Computed band gap, surface energy and mean nearest-neighbour distance for selected films with (010) faces that contain sulfur

The table below listed the band gap, surface energy and mean nearest-neighbour distance of 10 films with (010) faces that contain sulfur, all calculated with LDA in GPAW 26.7.0.

| crystal | crystal structure | film | band gap (eV) | surface energy (J/m²) | mean nearest-neighbour distance (Å) |
|---|---|---|---|---|---|
| PdPtSe2S2(010) | P2_1/c | 11.1 Å | 0.000 | 0.9 | 2.27 |
| BaSnS2(010) | P2_1/c | 17.8 Å | 1.622 | 0.3 | 2.66 |
| MgZn2S3(010) | Cm | 5.7 Å | 2.514 | 0.7 | 2.27 |
| Zn3SeS2(010) | Cc | 5.7 Å | 2.099 | 0.6 | 2.26 |
| Pt3Se4S2(010) | Cm | 3.7 Å | 0.193 | 0.8 | 2.28 |
| WMoC2S2(010) | Cm | 3.7 Å | 0.000 | -0.1 | 1.87 |
| Ga2S3(010) | Cc | 6.3 Å | 1.896 | 0.6 | 2.26 |
| Ge5Te4S(010) | Cm | 6.1 Å | 0.398 | 0.5 | 2.58 |
| Pt2TeSeS2(010) | Cm | 5.6 Å | 0.000 | 1.1 | 2.38 |
| Nb2S5(010) | Pmmn | 7.5 Å | 0.000 | 0.6 | 2.26 |

For the 3 entries that contain platinum, the mean band gap came to 0.064 eV, whereas the other entries gave 1.218 eV. In this table, the band gap and the surface energy showed no clear relation to each other.